Computed band gap and volume per atom for crystals that contain carbon

The band gap and volume per atom of 9 crystals that contain carbon were computed at the LDA level with the unnamed code. The table below gives the results. The mean atomic mass in the table was not a calculated result but followed from the formula.

\begin{tabular}{lrrrr}
\hline
crystal & structure & mean atomic mass (u) & band gap (eV) & volume per atom (Å³) \\
\hline
CO2 & I-42d & 14.67 & 7.6 & 7.35 \\
CO2 & Pa-3 & 14.67 & 6.8 & 12.29 \\
CaC2 & R-3m & 21.37 & 2.5 & 15.81 \\
Ti4AlC3 & P6\_3/mmc & 31.81 & 0.0 & 11.52 \\
Ti3C2 & P6\_3/mmc & 33.52 & 0.0 & 11.69 \\
Ti8C5 & R-3m & 34.08 & 0.0 & 11.79 \\
SrC2 & I4/mmm & 37.21 & 1.3 & 17.75 \\
Rb2PdC2 & P-3m1 & 60.28 & 1.5 & 24.36 \\
PbC2 & I4/mmm & 77.07 & 1.6 & 17.63 \\
\hline
\end{tabular}

Across the table, the volume per atom ranged from 7.35 Å³ for CO2 (I-42d) to 24.36 Å³ for Rb2PdC2. Where the volume per atom was larger, the mean atomic mass was usually higher too. CO2 (Pa-3) and Ti4AlC3 went against this tendency. CO2 (Pa-3) had the larger volume per atom (12.29 Å³ against 11.52 Å³), yet its mean atomic mass (14.67 u) was lower than that of Ti4AlC3 (31.81 u). With an almost equal volume per atom, at 17.75 Å³ and 17.63 Å³, SrC2 and PbC2 still differed in the mean atomic mass, at 37.21 u and 77.07 u. LDA tends to give slightly too small volumes. The resulting densities are correspondingly slightly too high.